# Band gaps of crystals of space group P-31m that contain oxygen, calculated values

The following table gives band gaps for 10 crystals of space group P-31m that contain oxygen. The values were obtained from WC calculations performed with FLEUR MaX-R8.1. The geometries were not optimised in these runs but taken from relaxations performed with PBEsol. The mean atomic mass is not a calculated result but follows directly from the chemical formula.

| crystal | band gap (eV) | mean atomic mass (u) |
|---|---|---|
| CdP2O6 | 4.1 | 30.0 |
| CdAs2O6 | 2.1 | 39.8 |
| CrAs2O6 | 0.0 | 33.1 |
| Ta2PbO6 | 2.6 | 73.9 |
| CaTa2O6 | 4.2 | 55.3 |
| Ti6O | 0.0 | 43.3 |
| CaSb2O6 | 2.9 | 42.2 |
| PbSb2O6 | 1.9 | 60.7 |
| Sn6O | 0.0 | 104.0 |
| CrIn2O6 | 0.5 | 42.0 |

No clear relation between band gap and mean atomic mass is evident in this table.